**A table of density, formation energy and lattice parameter a for crystals of space group P321**

For 10 crystals of space group P321, the density, formation energy and lattice parameter a given below were calculated with PBEsol in GPAW 26.7.0. The column of mean atomic mass is fixed by the composition and does not depend on the calculations.

| crystal | mean atomic mass (u) | density (g/cm³) | formation energy (eV/atom) | a (Å) |
|---|---|---|---|---|
| TaNbN2 | 75.5 | 11.2 | -1.347 | 5.1810 |
| TaNbC2 | 74.5 | 10.4 | -0.130 | 5.2440 |
| W2Mo4Si3C3 | 72.6 | 9.8 | -0.132 | 5.1232 |
| NbAl10W | 45.5 | 4.8 | -0.187 | 4.9219 |
| InF3 | 43.0 | 4.0 | -2.482 | 5.8450 |
| HfSiO4 | 45.1 | 3.7 | -2.920 | 5.3556 |
| GeSnO4 | 42.6 | 3.5 | -1.432 | 5.3472 |
| SiGeO4 | 27.5 | 2.7 | -2.168 | 5.1038 |
| SiCO4 | 17.3 | 2.5 | -1.666 | 4.4280 |
| TiSiO4 | 23.3 | 2.0 | -2.857 | 5.3228 |

Ordered by formation energy, the crystals fall roughly into the same order of density. Compared with HfSiO4, SiCO4 has a higher formation energy (-1.666 eV/atom against -2.920 eV/atom) but a lower density (2.5 g/cm³ against 3.7 g/cm³), contrary to the trend. The formation energy ranges from -2.920 eV/atom for HfSiO4 to -0.130 eV/atom for TaNbC2.